The table lists the mean nearest-neighbour distance, shear modulus and band gap of 14 crystals of space group Cc, calculated with PBE in the unnamed plane-wave code. The mean atomic mass is not a result of the calculations. It follows directly from the formula.

| crystal | mean nearest-neighbour distance (Å) | mean atomic mass (u) | shear modulus (GPa) | band gap (eV) |
|---|---|---|---|---|
| ScBSO2 | 1.616 | 23.96 | 46.29 | 3.080 |
| ScBS2O | 1.709 | 27.18 | 43.57 | 2.122 |
| Ge2SiN4 | 1.794 | 32.77 | 113.48 | 2.327 |
| Ge2SnN4 | 1.885 | 45.71 | 70.19 | 0.631 |
| ZrTiN2O | 1.966 | 36.62 | 85.68 | 1.665 |
| ScAlInN3 | 1.987 | 38.13 | 62.67 | 2.308 |
| YScAlN3 | 1.999 | 33.81 | 52.66 | 2.318 |
| BaSrIn2O5 | 2.212 | 59.40 | 39.98 | 1.033 |
| Ga2S3 | 2.271 | 47.13 | 22.42 | 1.674 |
| GaCuSeS | 2.343 | 61.08 | 32.22 | 0.338 |
| Ga2Te2S | 2.468 | 85.34 | 13.51 | 0.777 |
| Ga2Te3 | 2.632 | 104.45 | 14.51 | 0.604 |
| BaPI | 2.874 | 98.40 | 9.08 | 0.244 |
| Cs3La3Si2Cl4 | 3.072 | 84.45 | 7.21 | 0.768 |

Looking at the shear modulus column, the highest value belongs to Ge2SiN4 (113.48 GPa) and the lowest to Cs3La3Si2Cl4 (7.21 GPa). In most cases, a crystal with a higher shear modulus has a smaller mean nearest-neighbour distance.

Compare ZrTiN2O with ScBSO2. The shear modulus of ZrTiN2O is higher (85.68 GPa against 46.29 GPa), while its mean nearest-neighbour distance is larger (1.966 Å against 1.616 Å). Another case to look at is ScAlInN3 compared with ScBS2O. Although ScAlInN3 has the higher shear modulus of the two, at 62.67 GPa against 43.57 GPa, its mean nearest-neighbour distance is larger: 1.987 Å for ScAlInN3, 1.709 Å for ScBS2O. A mean shear modulus of 76.94 GPa is found for the 5 crystals that contain nitrogen, and one of 25.42 GPa for the others.